The table lists Young's modulus and maximum zone-centre phonon frequency without LO shift for 14 crystals of space group P2/m, all calculated with SevenNet-0+D3(BJ) in SevenNet.

```
crystal    Young's modulus (GPa)  max. phonon at Γ, no LO shift (cm⁻¹)
Mg4ZnCdO6                    187                                   620
BiSbTeSe2                     38                                   174
BiSbTe3                       36                                   157
ZrPtSe4                       40                                   206
CaZnCl4                       26                                   276
MgZnCl4                       29                                   280
Hf3TiS8                       65                                   341
Mg2Br3Cl                      24                                   294
ZnCdCl4                       26                                   238
ZrSnS4                        45                                   317
Li6LaYP4                      95                                   436
Li6LaYAs4                     86                                   405
HfPtSe4                       37                                   204
ZrHf2TiS8                     63                                   338
```

A tendency showed between Young's modulus and maximum zone-centre phonon frequency without LO shift: the two mostly rose together. BiSbTeSe2 and Mg2Br3Cl did not fit the tendency. BiSbTeSe2 had the higher Young's modulus, 38 GPa against 24 GPa, and still the lower maximum zone-centre phonon frequency without LO shift, 174 cm⁻¹ against 294 cm⁻¹. The tendency also failed for ZrPtSe4 compared with MgZnCl4: the Young's modulus was 40 GPa for ZrPtSe4 and 29 GPa for MgZnCl4, so ZrPtSe4 had the higher Young's modulus, but the maximum zone-centre phonon frequency without LO shift of ZrPtSe4 (206 cm⁻¹) was lower than that of MgZnCl4 (280 cm⁻¹). A mean maximum zone-centre phonon frequency without LO shift of 195 cm⁻¹ was found for the 3 crystals that contain selenium, and of 337 cm⁻¹ for the others.